The table below lists the substitution energy and change in volume per atom of 16 point defects in crystals that contain magnesium. All values were calculated with SevenNet-0 in SevenNet.

```
crystal	crystal structure	defect	substitution energy (eV)	change in volume (%)
Mg3Nb6O11	P-3m1	As-doped, cell of 40 atoms	5.57	2.3
MgO	rock salt	Cu-doped, cell of 32 atoms	4.60	0.1
Mg4ZnO5	R-3m	Li-doped, cell of 40 atoms	2.00	-0.4
Mg2SiO4	spinel	Al-doped, cell of 28 atoms	1.52	1.9
MgIn3Pt2	R3m	Cu-doped, cell of 24 atoms	1.43	-0.6
Mg2AlIN2	I-4m2	Li-doped, cell of 30 atoms	1.38	-1.1
MgCdTe2	P-4m2	Bi-doped, cell of 32 atoms	1.35	0.5
Mg2Ge	antifluorite	Bi-doped, cell of 48 atoms	1.22	1.5
MgZnO2	Pm	Ga-doped, cell of 24 atoms	1.14	2.1
MgZn5Te6	Cm	As-doped, cell of 24 atoms	0.97	-1.5
Mg2TiGeO6	R3	F-doped, cell of 40 atoms	-0.22	0.9
LiMg7	P-6m2	Cd-doped, +0.5% biaxial strain in the (0001) plane, cell of 24 atoms	-0.28	-0.7
Mg	hcp	Sn-doped, cell of 36 atoms	-0.37	0.1
MgZn4Te5	R3m	Br-doped, cell of 30 atoms	-0.42	0.2
MgCu2GeTe4	I-42m	Cd-doped, cell of 32 atoms	-0.62	2.1
Mg2SiSnN4	I-4	Ge-doped, cell of 32 atoms	-0.84	-2.4
```

For these crystals, the change in volume per atom was not a useful guide to the substitution energy, as the two showed no clear relation. The largest change in volume per atom in the table was found for As-doped Mg3Nb6O11 (2.3 %), the smallest for Ge-doped Mg2SiSnN4 (−2.4 %). The defects were treated as neutral, and their energies referred to atoms exchanged with the pure elements.